### Computed formation energies for crystals of space group P4/mmm

The table holds 12 crystals of space group P4/mmm. It lists their formation energies. The unnamed code was used to compute these with r2SCAN+rVV10. Mean atomic mass is taken from the formula. It is not part of the computed results.

```json
[
  {"crystal": "CoW", "formation energy (eV/atom)": 0.181, "mean atomic mass (u)": 121.39},
  {"crystal": "Ti5Cu3", "formation energy (eV/atom)": -0.097, "mean atomic mass (u)": 53.75},
  {"crystal": "RhW", "formation energy (eV/atom)": -0.158, "mean atomic mass (u)": 143.38},
  {"crystal": "IrW", "formation energy (eV/atom)": -0.290, "mean atomic mass (u)": 188.03},
  {"crystal": "Y2In8Co", "formation energy (eV/atom)": -0.408, "mean atomic mass (u)": 105.03},
  {"crystal": "Y2Ga8Co", "formation energy (eV/atom)": -0.508, "mean atomic mass (u)": 72.23},
  {"crystal": "Al3NiRh2", "formation energy (eV/atom)": -0.976, "mean atomic mass (u)": 57.58},
  {"crystal": "ZnCdO2", "formation energy (eV/atom)": -1.177, "mean atomic mass (u)": 52.45},
  {"crystal": "TaInGe2O6", "formation energy (eV/atom)": -1.583, "mean atomic mass (u)": 53.70},
  {"crystal": "ScPb2SbO6", "formation energy (eV/atom)": -2.075, "mean atomic mass (u)": 67.71},
  {"crystal": "Sr3ZnFe2O6", "formation energy (eV/atom)": -2.250, "mean atomic mass (u)": 44.66},
  {"crystal": "SrZr3O6", "formation energy (eV/atom)": -2.996, "mean atomic mass (u)": 45.73}
]
```

The highest formation energy belongs to CoW, with 0.181 eV/atom. The lowest belongs to SrZr3O6, with −2.996 eV/atom. The mean atomic mass mostly grows with the formation energy. A few crystals may break this pattern.

An exception: Ti5Cu3 has a formation energy of −0.097 eV/atom, above the −0.408 eV/atom of Y2In8Co. Its mean atomic mass, 53.75 u, is lower than the 105.03 u of Y2In8Co. CoW and IrW are also an exception. CoW has the higher formation energy, with 0.181 eV/atom against −0.290 eV/atom. Yet its mean atomic mass is lower, with 121.39 u against 188.03 u.